## The density, mean nearest-neighbour distance and minimum direct gap of crystals with the cubic perovskite structure from calculation

Listed in the table are the density, mean nearest-neighbour distance and minimum direct gap of 9 crystals with the cubic perovskite structure, computed with WC using the ABINIT code. The column with the mean atomic mass follows from the formula alone, not from the calculations.

<table>
<tr><th>crystal</th><th>density (g/cm³)</th><th>mean atomic mass (u)</th><th>mean nearest-neighbour distance (Å)</th><th>minimum direct gap (eV)</th></tr>
<tr><td>MgAgF3</td><td>5.224</td><td>37.8</td><td>2.12</td><td>2.55</td></tr>
<tr><td>BaTiO3</td><td>6.131</td><td>46.6</td><td>2.16</td><td>1.87</td></tr>
<tr><td>KTaO3</td><td>7.008</td><td>53.6</td><td>2.16</td><td>2.72</td></tr>
<tr><td>RbMgF3</td><td>4.109</td><td>33.4</td><td>2.20</td><td>7.28</td></tr>
<tr><td>KGeI3</td><td>4.087</td><td>98.5</td><td>3.17</td><td>0.27</td></tr>
<tr><td>RbGeI3</td><td>4.438</td><td>107.8</td><td>3.17</td><td>0.31</td></tr>
<tr><td>CsGeI3</td><td>4.789</td><td>117.2</td><td>3.18</td><td>0.35</td></tr>
<tr><td>CsPbBr3</td><td>4.687</td><td>116.0</td><td>3.19</td><td>1.48</td></tr>
<tr><td>CsPbI3</td><td>4.835</td><td>144.2</td><td>3.40</td><td>1.22</td></tr>
</table>

CsPbI3 stands out with the largest mean nearest-neighbour distance in the table (3.40 Å), while the smallest mean nearest-neighbour distance belongs to MgAgF3 (2.12 Å). The mean nearest-neighbour distance follows the mean atomic mass fairly well here. In most pairs of crystals, the one with the higher mean atomic mass also has the larger mean nearest-neighbour distance. One exception is worth pointing out: BaTiO3 has a higher mean atomic mass than RbMgF3 (46.6 u against 33.4 u), but its mean nearest-neighbour distance is smaller, 2.16 Å compared with 2.20 Å.